The table lists the Young's modulus and mean nearest-neighbour distance of 10 crystals that contain oxygen, calculated with MACE-MPA-0+D3(BJ) in MACE 0.3.16.

```
crystal     structure  Young's modulus (GPa)  mean nearest-neighbour distance (Å)
Ba2CuAgO3          Cm                   42.9                               2.0801
NaNbO3            R-3                   99.6                               2.0005
SrSc2TiO6        Imm2                  117.8                               1.9807
Hf3Ge3N4O6       Amm2                  171.4                               1.9535
LuYO3             R3c                  183.7                               2.1872
HfTiPb2O6      P4/mmm                  229.5                               2.1527
YAl3O6            R-3                  239.6                               1.8965
HfSiO4         Pmn2_1                  323.4                               1.8605
Si2GeSnO8          Pm                  361.7                               1.8436
TiSi3O8          P2/m                  452.9                               1.7984
```

The data show a tendency for the Young's modulus to be lower in crystals whose mean nearest-neighbour distance is larger. Comparing LuYO3 with NaNbO3 gives a counterexample. The mean nearest-neighbour distance of LuYO3 (2.1872 Å) exceeds that of NaNbO3 (2.0005 Å), while the Young's modulus of LuYO3 (183.7 GPa) is higher than that of NaNbO3 (99.6 GPa). The mean nearest-neighbour distance ranges from 1.7984 Å for TiSi3O8 to 2.1872 Å for LuYO3.